The electron affinity and minimum direct gap of films that contain oxygen

Calculations with HSE06@PBE in GPAW provide the electron affinity and minimum direct gap of 10 films that contain oxygen, which are set out in the table below. The geometries were not relaxed anew here, but taken from an earlier relaxation with PBE.

```
crystal         crystal structure                     film  electron affinity (eV)  minimum direct gap (eV)
LiSiNO(100)                Pca2_1                   10.5 Å                     2.0                    5.058
ZrO2(001)                       –   14 Å, O at the surface                     2.1                    5.189
Mg3ZnO4(100)               I4/mmm                    4.3 Å                     2.4                    4.325
Al2O3(11-20)                  R3m                    7.6 Å                     3.2                    4.984
MgZnO2(010)                  C2/m                    6.1 Å                     3.7                    2.671
MgZn5O6(10-10)               P31m                    4.9 Å                     4.1                    3.575
PbSb2O6(11-20)              P-31m                    5.4 Å                     4.1                    3.943
Zn2CdO3(110)                    –  10 Å, Cd at the surface                     4.8                    1.793
ZnSn2O5(001)                 Cmcm                   10.4 Å                     5.8                    2.317
SnSiO4(110)              I4_1/amd                    4.6 Å                     5.9                    3.230
```

The largest electron affinity in the table is found for SnSiO4(110), namely 5.9 eV, and the smallest for LiSiNO(100), namely 2.0 eV. The minimum direct gap and the electron affinity tend to run in opposite directions here: a larger minimum direct gap usually goes together with a smaller electron affinity. An exception can be seen in SnSiO4(110) compared with Zn2CdO3(110), since SnSiO4(110) has a larger minimum direct gap (3.230 eV as opposed to 1.793 eV) but a larger electron affinity (5.9 eV as opposed to 4.8 eV).